For 12 crystals that contain nickel, the net spin moment per atom and degree of spin polarisation near the Fermi level were calculated with PW91 using GPAW, and the results are collected in the table below. These calculations start from structures that had already been relaxed with PBE.

| crystal | net moment per atom (μB) | degree of spin polarisation (%) |
|---|---|---|
| CdNiS2 (R3m) | 0.288 | 32.7 |
| FeNi (P4/mmm) | 1.616 | 41.4 |
| InCoNi (P6_3/mmc) | 0.322 | 47.6 |
| MnFeNiPd (Pmmm) | 1.828 | 53.4 |
| MnCoNi3Pt3 (P-4m2) | 1.090 | 55.9 |
| Co2NiPdPt2 (C2/m) | 0.924 | 59.5 |
| NiAg2Pt (P3m1) | 0.203 | 59.7 |
| FeCo3Ni3Pt (P4mm) | 1.273 | 65.0 |
| MnCoNi3Pd3 (P-4m2) | 1.101 | 66.4 |
| CoNi2Pd (P-6m2) | 0.841 | 71.0 |
| Fe4Co3Ni (P4/mmm) | 2.124 | 71.8 |
| LiNiO2 (R-3m) | 0.250 | 100.0 |

The highest degree of spin polarisation near the Fermi level in the table belongs to LiNiO2, at 100.0 %, and the lowest to CdNiS2, at 32.7 %. No clear trend links the net spin moment per atom to the degree of spin polarisation near the Fermi level across this set.

The calculations cannot confirm that all of these crystals can be made. Some have so far been described only on paper.